Ionisation energy, minimum direct gap and electron affinity across films with (100) faces that contain oxygen

For 14 films with (100) faces that contain oxygen, the table gives the ionisation energy, minimum direct gap and electron affinity as r2SCAN calculations in VASP 6.6.1 yield them. All calculations start from structures that PBEsol had already relaxed.

```
crystal	crystal structure	film	ionisation energy (eV)	minimum direct gap (eV)	electron affinity (eV)
SiO2(100)	P4_12_12	5.0 Å	9.0	6.479	2.55
Al2O3(100)	C2/m	22.9 Å	7.1	5.438	1.96
HfSiO4(100)	P4/nbm	5.0 Å	7.8	5.136	2.68
ZrTiO4(100)	Pmn2_1	3.9 Å	7.9	4.730	3.19
HfO2(100)	rutile	12.0 Å	8.1	4.678	3.49
NbAlO4(100)	C2/m	5.8 Å	7.9	4.321	3.78
HfTiO4(100)	–	8 Å, O at the surface	7.1	3.795	3.67
SiGeN2O(100)	P2_1	9.6 Å	7.0	3.592	3.57
MgGeO3(100)	C2/m	18.5 Å	8.3	3.536	4.86
WO3(100)	P4/ncc	5.3 Å	8.8	2.933	5.88
TiO2(100)	rutile	11.5 Å	8.0	2.473	5.55
Y2Si3N4O3(100)	P-42_1m	11.4 Å	4.7	2.053	2.69
Hf5Se2O8(100)	–	12 Å, Se at the surface	5.6	0.704	4.93
AgIO4(100)	I-42m	7.8 Å	6.7	0.496	6.23
```

Of all entries, AgIO4(100) shows the largest electron affinity (6.23 eV), while Al2O3(100) shows the smallest (1.96 eV). Crystals with a larger minimum direct gap tend to have a smaller electron affinity. NbAlO4(100) and Y2Si3N4O3(100) run against this trend: NbAlO4(100) has the larger minimum direct gap (4.321 eV against 2.053 eV), yet its electron affinity is larger, 3.78 eV against 2.69 eV.